## Table of elastic constant C11, mean nearest-neighbour distance, shear modulus and Debye temperature for crystals that contain lead

This table contains calculated elastic constant C11, mean nearest-neighbour distance, shear modulus and Debye temperature for 9 crystals that contain lead. Method: PBEsol. Program: GPAW 26.7.0.

| crystal | structure | C11 (GPa) | mean nearest-neighbour distance (Å) | shear modulus (GPa) | elastic Debye temperature (K) |
|---|---|---|---|---|---|
| Ni3Pb2O2 | R-3m | 119.79 | 2.11 | 29 | 234.46 |
| Sr2TiPbO6 | P4/mmm | 287.89 | 2.15 | 83 | 496.31 |
| SrPbF4 | R-3m | 110.51 | 2.51 | 28 | 279.91 |
| MgPbP2 | I-42d | 70.75 | 2.55 | 22 | 244.78 |
| MgHgPb2As4 | I-4 | 61.68 | 2.64 | 18 | 177.13 |
| MgPbTeSe | R3m | 84.25 | 2.91 | 26 | 218.44 |
| SnPbSe2 | R-3m | 95.06 | 2.99 | 32 | 227.99 |
| BaPb2 | CdI2 type | 65.68 | 3.22 | 17 | 140.96 |
| CsPbI3 | cubic perovskite | 42.95 | 3.38 | 8 | 113.08 |

Where the mean nearest-neighbour distance is larger, the Debye temperature is mostly lower. Against the trend, SrPbF4, although its mean nearest-neighbour distance (2.51 Å) is larger than that of Ni3Pb2O2 (2.11 Å), has a Debye temperature of 279.91 K, which is higher than the 234.46 K of Ni3Pb2O2. The mean nearest-neighbour distance is largest for CsPbI3 (3.38 Å) and smallest for Ni3Pb2O2 (2.11 Å). For Ni3Pb2O2 and Sr2TiPbO6, the mean nearest-neighbour distance is 2.11 Å and 2.15 Å respectively, nearly the same, whereas the Debye temperature is 234.46 K and 496.31 K.